Table entries give the minimum direct gaps for 12 crystals that contain indium. These values come from HSE06 calculations carried out in VASP. The geometries used here come from an earlier relaxation with PBEsol. The mean atomic mass requires no calculation of the crystal. It is fixed by the composition.

| crystal | structure | mean atomic mass (u) | minimum direct gap (eV) |
|---|---|---|---|
| YAl2InN4 | P2/m | 39.2 | 2.7 |
| YScInN3 | P3m1 | 48.5 | 3.2 |
| AlGa2InO6 | P-3m1 | 37.7 | 3.9 |
| Y6ScInN8 | P2/m | 50.3 | 1.5 |
| ScGaIn2N4 | R3m | 50.0 | 2.4 |
| ScAl2InO6 | P-3m1 | 31.0 | 4.8 |
| GaIn3P4 | Pmm2 | 67.3 | 1.7 |
| KInTe2 | I4/mcm | 102.3 | 2.0 |
| Sc2GaInO6 | P-3m1 | 37.0 | 3.8 |
| Al2GaInN4 | Cm | 36.8 | 3.0 |
| AlGaIn2N4 | Pm | 47.8 | 1.6 |
| YInN2 | R3m | 57.9 | 1.7 |

The minimum direct gap ranges from 1.5 eV for Y6ScInN8 to 4.8 eV for ScAl2InO6. The minimum direct gap and the mean atomic mass tend to move in opposite directions. The tendency does not hold for KInTe2 and Y6ScInN8. Of the two, KInTe2 has the larger minimum direct gap, at 2.0 eV compared with 1.5 eV. Its mean atomic mass, however, is higher: 102.3 u compared with 50.3 u.